A comparison of density and volume per atom across crystals of four elements

For 9 crystals of four elements, the density and volume per atom were calculated with WC using SIESTA, and the results are gathered in the following table. Whereas the other quantities were calculated, the mean atomic mass is obtained directly from the formula of each crystal.

\begin{tabular}{lrrrr}
\hline
crystal & structure & density (g/cm³) & mean atomic mass (u) & volume per atom (Å³) \\
\hline
Hf2GeSnO8 & Cmm2 & 7.94 & 56.36 & 11.8 \\
ZrHfCd2O6 & R3 & 7.47 & 59.05 & 13.1 \\
Lu2ScAlO6 & R3 & 7.38 & 51.79 & 11.7 \\
ZrHf2TiO8 & Immm & 7.20 & 52.01 & 12.0 \\
NaWH3O & P-1 & 6.01 & 37.64 & 10.4 \\
MgHgSn2As4 & I-4 & 5.55 & 95.25 & 28.5 \\
GeBiSbS4 & I-4m2 & 5.31 & 75.94 & 23.8 \\
MgPbTeSe & P3m1 & 5.26 & 109.52 & 34.6 \\
GaIn3As2P2 & Cm & 5.03 & 78.25 & 25.8 \\
\hline
\end{tabular}

The volume per atom and the mean atomic mass broadly move together in this set, so that crystals with a larger volume per atom mostly show a higher mean atomic mass as well. The comparison between ZrHf2TiO8 and Hf2GeSnO8 does not fit this picture. The volume per atom of ZrHf2TiO8 is 12.0 Å³, larger than the 11.8 Å³ of Hf2GeSnO8, but the mean atomic mass of ZrHf2TiO8 is lower, at 52.01 u compared with 56.36 u. Of all the crystals listed, MgPbTeSe shows the largest volume per atom (34.6 Å³), while the smallest volume per atom belongs to NaWH3O (10.4 Å³). Taken as a group, the 5 crystals that contain oxygen show a mean volume per atom of 11.8 Å³, compared with 28.2 Å³ for the others.